# Density and mean nearest-neighbour distance for crystals that contain boron: calculated values

For 14 crystals that contain boron, the density and mean nearest-neighbour distance were calculated with PBEsol, using Quantum ESPRESSO 7.5, and are collected in the following table. The mean atomic mass in the table was not calculated but follows from the formula of each crystal.

| crystal | structure | density (g/cm³) | mean atomic mass (u) | mean nearest-neighbour distance (Å) |
|---|---|---|---|---|
| Zr6SiSnB | P-62c | 6.76 | 78 | 2.730 |
| Hf4BS2N | P-3m1 | 11.37 | 100 | 2.373 |
| VGe2B | P3m1 | 5.85 | 52 | 2.207 |
| CoB | CsCl type | 7.83 | 35 | 2.126 |
| B8Sb4AsP3 | I-4m2 | 5.22 | 46 | 2.065 |
| PdB | Pnma | 9.52 | 59 | 2.025 |
| LaRh2B2C | I4/mmm | 8.24 | 63 | 1.939 |
| InBTeF4 | F-43m | 5.17 | 47 | 1.899 |
| Ca3BN3 | P4/mmm | 2.88 | 25 | 1.893 |
| CaSiBN | P4/nmm | 3.09 | 23 | 1.849 |
| B6AsP2N3 | P31m | 3.75 | 20 | 1.699 |
| TlBO3 | R-3c | 7.58 | 53 | 1.555 |
| Ba2CoB6O12 | R-3 | 4.15 | 28 | 1.520 |
| BPO4 | P3_121 | 3.02 | 18 | 1.477 |

Of all crystals listed, Zr6SiSnB has the largest mean nearest-neighbour distance, at 2.730 Å, and BPO4 the smallest, at 1.477 Å. A tendency can be seen for the mean nearest-neighbour distance to be larger where the mean atomic mass is higher. An exception is seen with TlBO3 and CoB: TlBO3 has the higher mean atomic mass (53 u against 35 u), yet its mean nearest-neighbour distance (1.555 Å) is smaller than that of CoB (2.126 Å). The mean atomic mass is almost equal for VGe2B (52 u) and TlBO3 (53 u), whereas the mean nearest-neighbour distance differs clearly, at 2.207 Å against 1.555 Å.